**Crystals that contain chromium: Young's modulus, bulk modulus, volume per atom and Poisson's ratio**

The table lists Young's modulus, bulk modulus, volume per atom and Poisson's ratio for 11 crystals that contain chromium, calculated with rigid-ion Morse in LAMMPS 22 Jul 2025.

```
crystal            Young's modulus (GPa)  bulk modulus (GPa)  volume per atom (Å³)  Poisson's ratio
CaMgCr4O8 (F-43m)                    125               172.5                  11.4            0.380
CaCr4CoO8 (F-43m)                    126               171.0                  11.4            0.377
LiTiCrO4 (Imma)                      196               144.2                  10.6            0.273
MgCr4NiO8 (F-43m)                    195               188.5                  10.5            0.328
ZnCr4CoO8 (F-43m)                    202               188.2                  10.5            0.321
Cr3FeCo2O8 (R-3m)                    195               179.7                  10.5            0.320
CrFe3Co2O8 (R-3m)                    191               178.9                  10.4            0.322
Cr3FeO6 (R3)                         296               235.5                   9.7            0.290
CrFeO3 (R32)                         294               233.3                   9.7            0.290
CrFeO3 (R3c)                         295               233.4                   9.7            0.289
CrFe3O6 (R3)                         292               231.4                   9.6            0.289
```

Young's modulus is highest for Cr3FeO6 (296 GPa) and lowest for CaMgCr4O8 (125 GPa). On the whole, bulk modulus follows Young's modulus: the higher the Young's modulus, the higher the bulk modulus, with exceptions. LiTiCrO4 and CrFe3Co2O8 go against this: LiTiCrO4 has the higher Young's modulus (196 GPa against 191 GPa) but the lower bulk modulus (144.2 GPa against 178.9 GPa). For LiTiCrO4 and MgCr4NiO8, Young's modulus nearly matches (196 GPa vs 195 GPa), but bulk modulus does not (144.2 GPa vs 188.5 GPa). Young's modulus averages 260 GPa over the 6 crystals that contain iron and 169 GPa over the remaining ones.